Calculated maximum gap near the Fermi level, defect formation energy and outward shift of the neighbours of point defects in crystals that contain lead

Calculations were carried out with VASP at the PBE level for 6 point defects in crystals that contain lead. The maximum gap near the Fermi level, defect formation energy and outward shift of the neighbours obtained are listed below.

| crystal | crystal structure | defect | max. gap near the Fermi level (eV) | defect formation energy (eV) | mean outward shift of neighbours (Å) |
|---|---|---|---|---|---|
| TiPbSO2 | P4mm | Ti-on-Pb antisite, cell of 30 atoms | 1.35 | −2.13 | −0.122 |
| SnPb4Se3S2 | R-3m | Pb vacancy (site 2 of 2), cell of 29 atoms | 0.46 | 1.80 | 0.128 |
| Pb2TeS | R-3m | Te vacancy, cell of 27 atoms | 0.44 | 2.03 | −0.089 |
| MgPb2Se2S | P-3m1 | S vacancy, cell of 23 atoms | 0.61 | 2.04 | −0.075 |
| SnPb2SeS2 | P3m1 | S-on-Pb antisite (next to 3 S and 3 Se), cell of 24 atoms | 0.29 | 2.24 | 0.036 |
| PbSe | rock salt | Pb-on-Se antisite, cell of 32 atoms | 0.24 | 3.83 | 0.095 |

Of all entries, the Ti-on-Pb antisite in TiPbSO2 has the largest maximum gap near the Fermi level and the Pb-on-Se antisite in PbSe the smallest, with 1.35 eV and 0.24 eV respectively. A tendency is observed for the maximum gap near the Fermi level to be smaller where the defect formation energy is higher. A departure from this tendency is seen for the S vacancy in MgPb2Se2S and the Pb vacancy in SnPb4Se3S2. Although the defect formation energy of the S vacancy in MgPb2Se2S (2.04 eV) is higher than that of the Pb vacancy in SnPb4Se3S2 (1.80 eV), its maximum gap near the Fermi level is larger, at 0.61 eV against 0.46 eV.

All defects are neutral. Their energies are given for atoms exchanged with the pure elements.